## Crystals of three elements: Young's modulus, mean nearest-neighbour distance, bulk modulus and formation energy

What follows are the calculated Young's modulus, mean nearest-neighbour distance, bulk modulus and formation energy of 18 crystals of three elements. The method was PET-OMat-S, and the program was UPET.

```
crystal           Young's modulus (GPa)  mean nearest-neighbour distance (Å)  bulk modulus (GPa)  formation energy (eV/atom)
Mg2ScTa (Pmm2)                     77.4                                2.951                69.6                      0.2486
KLaCl4 (R-3m)                      26.7                                2.927                21.9                     -2.4542
SrAlPt (P-6m2)                     40.0                                2.797                54.2                     -0.8041
EuAlGa3 (I4mm)                     38.8                                2.726                55.8                     -0.4238
NbAl10Co (R-3)                    138.3                                2.706               100.8                     -0.1601
Cu3Sn2Sb2 (Cm)                     44.9                                2.703                68.0                      0.0384
CuAgIr (P3m1)                     173.4                                2.666               174.5                      0.1737
Co3Cu3Sb2 (P4mm)                  132.9                                2.627               124.0                      0.1192
Hg8Se3S5 (P3m1)                    42.1                                2.617                45.0                     -0.1435
W2MoSi6 (C2/m)                    384.2                                2.607               211.0                     -0.3826
ZrPtSi2 (Pmma)                    148.8                                2.572               130.3                     -0.6861
Zn3CdSe4 (P-4m2)                   62.0                                2.515                52.7                     -0.6805
AlCo2Cu2 (Imm2)                   156.5                                2.493               154.5                     -0.0868
Al2SbP (R3m)                       80.0                                2.467                59.5                     -0.3051
NiPtGe (P3m1)                      99.5                                2.427               143.5                     -0.2826
ZrVN2 (P3m1)                      302.3                                2.168               231.2                     -1.3572
ZrCr2N3 (I4/mmm)                  241.3                                2.053               171.5                     -0.8458
FeNiB8 (C2/m)                     314.7                                1.765               231.3                      0.0478
```

Look down the table, and a pattern appears. A higher Young's modulus generally goes with a higher bulk modulus. The tendency does not hold for NbAl10Co and NiPtGe. Of the two, NbAl10Co has the higher Young's modulus, at 138.3 GPa compared with 99.5 GPa. But its bulk modulus of 100.8 GPa is lower than the 143.5 GPa of NiPtGe.